The table below lists the formation energies of 12 crystals that contain selenium, calculated with PBE in GPAW. The mean atomic mass in the table is not a result of the calculations. It follows directly from the chemical formula.

```
crystal       structure  mean atomic mass (u)  formation energy (eV/atom)
Mg2TeSe          P4/nmm                 63.80                       -1.00
ZnCdTeSe           Ima2                 96.09                       -0.54
Cd2SnTe2Se         Imm2                112.95                       -0.33
BiSbTe2Se          Imm2                132.98                       -0.03
Zn2CdSeS2          P3m1                 64.38                       -0.69
CdCuSeSO8            Cm                 34.58                       -0.90
ZnCd2TeSe2         Imm2                 95.96                       -0.57
Ge6TeSe2S3       P4/mmm                 68.13                       -0.15
MgNiSe2              Cm                 60.23                       -0.60
Sn2Pb2Te2SeS         Pm                127.26                       -0.40
MgSn4Se2S3           Cm                 75.33                       -0.58
ZnCu3Se3S            Pm                 65.62                       -0.25
```

The highest formation energy in the table belongs to BiSbTe2Se and the lowest formation energy to Mg2TeSe. As a tendency, a crystal with a higher mean atomic mass also has a higher formation energy. One exception is ZnCdTeSe, whose mean atomic mass of 96.09 u is higher than the 68.13 u of Ge6TeSe2S3, whilst its formation energy, -0.54 eV/atom, is lower than -0.15 eV/atom. If you split the table into the 3 crystals that contain magnesium and the rest, the mean formation energy is -0.73 eV/atom for the first group and -0.43 eV/atom for the second.